## Elastic constant C11, longitudinal speed of sound and Young's modulus for crystals of space group R3m

The table lists elastic constant C11, longitudinal speed of sound and Young's modulus for 12 crystals of space group R3m, calculated with EAM in LAMMPS 22 Jul 2025. The mean atomic mass is not a calculated result. It follows from the formula.

```
crystal   C11 (GPa)  mean atomic mass (u)  longitudinal speed of sound (km/s)  Young's modulus (GPa)
TiAl2Cu       137.3                    41                                5.37                  82.91
Ti2Al2Cu      138.7                    43                                5.31                  76.03
Al3Cu3Ag      148.1                    54                                4.77                  82.28
Al3NiAg       158.8                    50                                5.22                  90.86
NiCu2Ag       159.2                    73                                4.11                  78.37
Al2CuAg       166.3                    56                                5.13                  95.65
AlCu2Ag2      169.3                    74                                4.35                  87.83
Fe2Co2Pd      242.7                    67                                4.86                 132.55
CoNi2Pd2      246.2                    78                                4.75                 142.98
Fe2Co2Pt      250.2                    85                                4.29                 122.90
Fe2Co2Ni      256.7                    58                                4.97                 128.66
Ta2Co9Mo      277.7                    82                                4.90                 152.08
```

The Young's modulus is mostly higher where the elastic constant C11 is higher. Against this tendency, the elastic constant C11 of NiCu2Ag exceeds that of TiAl2Cu (159.2 GPa against 137.3 GPa), while its Young's modulus is lower: 78.37 GPa against 82.91 GPa. Fe2Co2Pt likewise runs against the trend. Its elastic constant C11 of 250.2 GPa is higher than the 242.7 GPa of Fe2Co2Pd, while its Young's modulus of 122.90 GPa is lower than the 132.55 GPa of Fe2Co2Pd. The highest elastic constant C11 belongs to Ta2Co9Mo (277.7 GPa), the lowest to TiAl2Cu (137.3 GPa). For the 5 crystals that contain cobalt, the mean elastic constant C11 comes to 254.7 GPa. The remaining crystals give 154.0 GPa.